Density and mean nearest-neighbour distance of crystals of four elements

Here we list density and mean nearest-neighbour distance for 8 crystals of four elements. The calculations used r2SCAN+D3(BJ) and were run in VASP.

| crystal | structure | density (g/cm³) | mean nearest-neighbour distance (Å) |
|---|---|---|---|
| LiGeBS4 | I-4 | 2.773 | 2.0372 |
| AlGaPN | Pmm2 | 3.936 | 2.0579 |
| NbVWS8 | Cm | 3.260 | 2.1915 |
| ReMo3Se2S6 | P3m1 | 6.219 | 2.4188 |
| Ga2In2Sb3P | Amm2 | 5.455 | 2.5813 |
| Mg3PbSe2S2 | Cmmm | 4.946 | 2.6783 |
| ZrHf2Te5S | Cm | 6.936 | 2.7563 |
| BiSbTe2Se | C2/m | 6.902 | 2.9746 |

Crystals with a larger mean nearest-neighbour distance mostly have a higher density as well. There are exceptions. Compare Mg3PbSe2S2 and ReMo3Se2S6. Mg3PbSe2S2 has the larger mean nearest-neighbour distance, 2.6783 Å against 2.4188 Å. But its density is lower, 4.946 g/cm³ against 6.219 g/cm³. Among these crystals, the mean nearest-neighbour distance of BiSbTe2Se is largest, at 2.9746 Å. The mean nearest-neighbour distance of LiGeBS4 is smallest, at 2.0372 Å.